The band gaps of crystals of space group P-4m2

The band gaps of 10 crystals of space group P-4m2 are shown below. They were computed with FLEUR MaX-R8.1 at the LDA (VWN) level. The calculations used structures relaxed beforehand with r2SCAN. The mean atomic mass is not a calculated result. It follows from the chemical formula.

```
crystal  mean atomic mass (u)  band gap (eV)
AlInP2                  50.94           1.28
B2AsP                   31.88           0.95
GaInP2                  61.62           0.72
B2PN                    16.65           0.48
GaBAs2                  57.59           0.40
Ga2BiSb                117.55           0.00
CdSnAs2                 95.24           0.00
Hg2SeS                 128.05           0.00
GaInAs2                 83.60           0.00
GaInSb2                107.02           0.00
```

The band gap and the mean atomic mass tend to move in opposite directions. A larger band gap usually goes with a lower mean atomic mass. Compare AlInP2 and B2PN. The band gap is 1.28 eV for AlInP2 and 0.48 eV for B2PN. The mean atomic mass is 50.94 u for AlInP2 and 16.65 u for B2PN. So AlInP2 has the larger band gap but the higher mean atomic mass.

Measured band gaps are usually larger than those calculated with LDA (VWN).